For 6 crystals of space group I-42d that contain sulfur I give here the band gap, lattice parameter c and volume per atom. The values come from my own calculations with optB88-vdW, run in CP2K.

```
crystal  band gap (eV)  c (Å)  volume per atom (Å³)
SiS2             3.096   8.87                21.844
LiAlS2           3.639  10.23                19.752
LiGaS2           2.735  10.45                20.349
AgGaS2           0.805  10.54                22.297
GaAuS2           0.000  10.77                21.965
MgCdS2           1.937  11.71                24.806
```

I see a general tendency for the lattice parameter c to be smaller in crystals whose band gap is larger. The tendency does not hold for LiAlS2 and SiS2: with 3.639 eV the band gap of LiAlS2 is larger than the 3.096 eV of SiS2, while the lattice parameter c of LiAlS2, 10.23 Å, is larger than that of SiS2, 8.87 Å. No crystal here exceeds the lattice parameter c of MgCdS2, which is 11.71 Å, and none falls below that of SiS2, which is 8.87 Å.